The following values of c-axis Drude plasma energy, density and mean nearest-neighbour distance for 11 crystals of space group R3m are calculated, not measured. The calculations used PBEsol as implemented in VASP.

```
crystal	c-axis Drude plasma energy (eV)	density (g/cm³)	mean nearest-neighbour distance (Å)
TaVWC2	6.5	12.95	2.1056
NbWC	5.6	12.29	2.1289
ZrHfN2	5.1	8.43	2.1024
HfTiSiC	4.1	7.89	2.2975
NbVCN	4.0	7.21	2.0984
TiMoC	3.6	6.93	2.0898
ZrAs	1.5	6.93	2.6801
Al2NiCu2	5.4	6.35	2.5041
In2AsN	1.6	6.22	2.2903
NbVC2	3.6	5.61	1.9709
TiAl2Co	3.2	4.60	2.5302
```

Crystals with a higher c-axis Drude plasma energy generally have a higher density as well, though not without exception. NbVC2 and ZrAs run against this trend. The c-axis Drude plasma energy of NbVC2 is higher (3.6 eV versus 1.5 eV), while its density is lower (5.61 g/cm³ versus 6.93 g/cm³). The highest c-axis Drude plasma energy here belongs to TaVWC2 (6.5 eV), and the lowest to ZrAs (1.5 eV).